Computed formation energy, net spin moment per atom and volume per atom for a set of crystals of three elements

The following table reports calculated formation energy, net spin moment per atom and volume per atom for 8 crystals of three elements, obtained with PBE in VASP 6.6.1. The column for the mean atomic mass contains values derived from the chemical formulae, not from the calculations. Volumes obtained with PBE are usually slightly larger than measured ones, which makes the densities slightly too low.

```
crystal	formation energy (eV/atom)	net moment per atom (μB)	volume per atom (Å³)	mean atomic mass (u)
Co3Ni2Ru (P-3m1)	0.096	0.99	11.5	65.9
Co2SiGe (Pmn2_1)	-0.353	0.16	12.4	54.6
Mn6W6C (Fd-3m)	-0.075	0.00	12.7	111.1
Lu2FeB4 (Ibam)	0.005	0.25	14.1	64.1
Ta6Mn4Au5 (Pnnm)	0.028	0.00	16.7	152.7
V3C2F (P-4m2)	-0.573	0.31	10.4	32.6
LuNiSn (Pnma)	-0.651	0.00	19.5	117.5
La2Cr7Ni (I4_1md)	0.367	0.00	16.5	70.0
```

For the majority of entries, a crystal whose net spin moment per atom is larger than that of another has a smaller volume per atom. This trend is not without exceptions. Co3Ni2Ru has a larger net spin moment per atom than V3C2F (0.99 μB against 0.31 μB), yet its volume per atom is larger (11.5 Å³ against 10.4 Å³).